# Calculated volume per atom and formation energy of crystals of four elements

For 18 crystals of four elements, the volume per atom and formation energy were calculated with PBE using VASP, and the results are collected below. The mean atomic mass is taken from the formulas. It is not an output of the calculations.

```
crystal        structure  volume per atom (Å³)  mean atomic mass (u)  formation energy (eV/atom)
Zr6Ga6Ni16Ge       Fm-3m                 13.72                 68.19                      -0.552
InTlCu2Se4           I-4                 26.10                 95.27                      -0.338
BaTi2SnO6           I4mm                 14.79                 44.78                      -2.716
BaPbPI              Pmm2                 49.07                125.60                      -0.689
Tm2Ga2Fe15C3        R-3m                 12.23                 61.41                      -0.139
AlIn2BSb4          P-4m2                 29.85                 94.31                       0.162
Sc2AlIn2N5          I4mm                 11.67                 41.66                      -0.778
Hg2Sn2TeSe3         Pmmm                 27.29                125.39                      -0.215
K2LiFeP2            Ibam                 22.16                 33.82                      -0.463
ZrAl2PbSe6         I-42m                 23.09                 82.62                      -0.596
ZnCdTeSe      I2_12_12_1                 29.59                 96.09                      -0.542
LaFeCu4Sn           Pnma                 16.69                 81.09                      -0.151
Ti2V2Ni4Ge7       I4/mmm                 13.96                 62.72                      -0.374
Y2C2N4O             C2/c                 12.04                 30.43                      -1.308
Sn2Pb3Se3S2         R-3m                 27.97                116.01                      -0.498
Mn5NiGeSn           Amm2                 12.92                 65.59                       0.022
Pd2Pt2SiGe3         I4mm                 15.91                106.12                      -0.416
ErMn2Al8In2         Cmcm                 17.25                 55.59                      -0.144
```

AlIn2BSb4 has the highest formation energy (0.162 eV/atom) and BaTi2SnO6 the lowest formation energy (-2.716 eV/atom). No clear trend connects formation energy with mean atomic mass in this set.